Crystals of space group Cm: calculated formation energy and maximum atomic spin moment

The formation energy and maximum atomic spin moment in this table belong to 10 crystals of space group Cm and result from calculations with PBE+U in VASP. The column with the mean atomic mass follows from the formula and does not depend on the calculations.

```
crystal       formation energy (eV/atom)  mean atomic mass (u)  max. spin moment of an atom (μB)
LiCr3Al8O17                       -3.065                  22.4                              2.90
RbCr3P5O19                        -2.476                  25.0                              2.57
Li4Mn5Fe3O16                      -1.945                  25.9                              4.30
K3Ti7CoO17                        -3.114                  28.0                              0.00
YMgCr3O8                          -2.588                  30.6                              2.95
V2In3Co3O14                       -1.685                  38.5                              2.99
InFeCo3O6                         -1.550                  40.3                              4.20
YCo3PbO7                          -1.827                  48.7                              2.93
SrLa2Co2O7                        -2.683                  49.6                              2.92
V5Bi3O14                          -2.102                  50.3                              1.47
```

As the formation energy rises, the maximum atomic spin moment tends to rise too. V5Bi3O14 does not fit this tendency: its formation energy is higher than that of SrLa2Co2O7 (-2.102 eV/atom against -2.683 eV/atom), yet its maximum atomic spin moment is smaller, 1.47 μB against 2.92 μB. V2In3Co3O14 likewise departs from the pattern when you set it beside Li4Mn5Fe3O16. Its formation energy is higher (-1.685 eV/atom versus -1.945 eV/atom), but its maximum atomic spin moment is smaller, with 2.99 μB against 4.30 μB.